Crystals of three elements: minimum direct gaps

I calculated the minimum direct gaps for 10 crystals of three elements with G0W0@PBE, using VASP 6.6.1, and list the results below. All structures used here had first been relaxed with PBE+D3(BJ). I did not calculate the mean atomic mass. It follows from the chemical formula.

| crystal | structure | minimum direct gap (eV) | mean atomic mass (u) |
|---|---|---|---|
| WTeSe | P-6m2 | 1.1 | 130.14 |
| LaScTe3 | P3m1 | 2.2 | 113.33 |
| W4Se7S | Pm | 1.4 | 110.02 |
| MoTeSe | P6_3mc | 1.6 | 100.84 |
| SnPbP2 | P3m1 | 1.3 | 96.96 |
| CdSnS2 | R3m | 1.3 | 73.81 |
| WMoS4 | Pmma | 1.9 | 68.01 |
| LiGaBr4 | Cmmm | 2.8 | 66.05 |
| SiSeS | P3m1 | 2.3 | 46.37 |
| AlB3N4 | Pmm2 | 4.4 | 14.43 |

Where the minimum direct gap is larger, the mean atomic mass tends to be lower. LaScTe3 goes against this. Its minimum direct gap is larger than that of CdSnS2 (2.2 eV against 1.3 eV), yet its mean atomic mass is higher (113.33 u against 73.81 u). The minimum direct gap ranges from 1.1 eV for WTeSe to 4.4 eV for AlB3N4.